## Crystals that contain barium: Young's moduli

The table lists the Young's moduli of 15 crystals that contain barium, calculated with LDA in GPAW 26.7.0. Unlike the other columns, the mean atomic mass needs no calculation and follows from the formula.

```json
[
  {"crystal": "BaCa2Bi2 (P-3m1)", "Young's modulus (GPa)": 43.67, "mean atomic mass (u)": 127.09},
  {"crystal": "Ba2PI (R-3m)", "Young's modulus (GPa)": 43.19, "mean atomic mass (u)": 108.13},
  {"crystal": "BaMg2Sb2 (P-3m1)", "Young's modulus (GPa)": 68.05, "mean atomic mass (u)": 85.89},
  {"crystal": "BaLiAs (P-6m2)", "Young's modulus (GPa)": 64.46, "mean atomic mass (u)": 73.06},
  {"crystal": "Ba2TaSbO6 (Fm-3m)", "Young's modulus (GPa)": 166.45, "mean atomic mass (u)": 67.34},
  {"crystal": "Ba2ZrPbO6 (P4/mmm)", "Young's modulus (GPa)": 221.69, "mean atomic mass (u)": 66.91},
  {"crystal": "BaScGeH (P-6m2)", "Young's modulus (GPa)": 77.31, "mean atomic mass (u)": 63.98},
  {"crystal": "BaClF (P4/nmm)", "Young's modulus (GPa)": 58.77, "mean atomic mass (u)": 63.93},
  {"crystal": "BaSnO3 (cubic perovskite)", "Young's modulus (GPa)": 260.39, "mean atomic mass (u)": 60.81},
  {"crystal": "Ba3SrLi4P4 (C2/m)", "Young's modulus (GPa)": 82.63, "mean atomic mass (u)": 54.27},
  {"crystal": "BaSrZrSnO6 (F-43m)", "Young's modulus (GPa)": 253.39, "mean atomic mass (u)": 53.09},
  {"crystal": "BaSrLi2P2 (Imm2)", "Young's modulus (GPa)": 86.15, "mean atomic mass (u)": 50.13},
  {"crystal": "BaSrZrTiO6 (F-43m)", "Young's modulus (GPa)": 272.17, "mean atomic mass (u)": 46.00},
  {"crystal": "BaSr3Li4P4 (C2/m)", "Young's modulus (GPa)": 91.99, "mean atomic mass (u)": 45.99},
  {"crystal": "BaSrNbAlO6 (F-43m)", "Young's modulus (GPa)": 292.39, "mean atomic mass (u)": 44.08}
]
```

Of all entries, BaSrNbAlO6 reaches the highest Young's modulus with 292.39 GPa, while Ba2PI stays at 43.19 GPa, the lowest value listed. The Young's modulus mostly runs against the mean atomic mass. A crystal whose mean atomic mass is higher usually has a lower Young's modulus. Ba2ZrPbO6 goes against this tendency. Its mean atomic mass is higher than that of Ba3SrLi4P4 (66.91 u against 54.27 u), yet its Young's modulus is higher (221.69 GPa against 82.63 GPa). The 6 crystals that contain oxygen have a mean Young's modulus of 244.41 GPa, the others one of 68.47 GPa.